We calculated density, bulk modulus, volume per atom and shear modulus for 11 crystals that contain lutetium with PET-OMat-S, using UPET, and put the results in the table below.

```
crystal	density (g/cm³)	bulk modulus (GPa)	volume per atom (Å³)	shear modulus (GPa)
LaLuB4C4 (P4/m)	6.3	169.4	10.706	108.83
Lu2WMoO8 (Immm)	8.1	177.9	12.998	77.04
LuW6Sn6 (P6/mmm)	12.8	152.1	19.900	67.54
LuAl3 (Cu3Au type)	5.7	79.0	18.605	62.57
LuScOs4 (P6_3mc)	15.7	224.5	17.239	60.72
SrLuFe2O5 (P4/mmm)	6.7	119.5	12.588	59.20
LuScFe4O8 (C2/m)	5.5	141.9	12.364	51.89
LuHg (CsCl type)	12.9	69.2	24.231	29.88
RbKLu2S4 (C2/m)	4.8	44.7	25.805	28.69
LuY2Cd3 (P-3m1)	7.4	56.2	25.852	27.15
CaLuScTe2Se2 (P2/m)	5.4	38.8	29.713	25.03
```

There's a general trend here: the higher the bulk modulus, the higher the shear modulus, more or less. It doesn't hold for LuScOs4 compared with LaLuB4C4. Its bulk modulus is higher (224.5 GPa against 169.4 GPa), yet its shear modulus, at 60.72 GPa, is lower than that of LaLuB4C4, at 108.83 GPa. The highest bulk modulus in the table belongs to LuScOs4, at 224.5 GPa, and the lowest to CaLuScTe2Se2, at 38.8 GPa.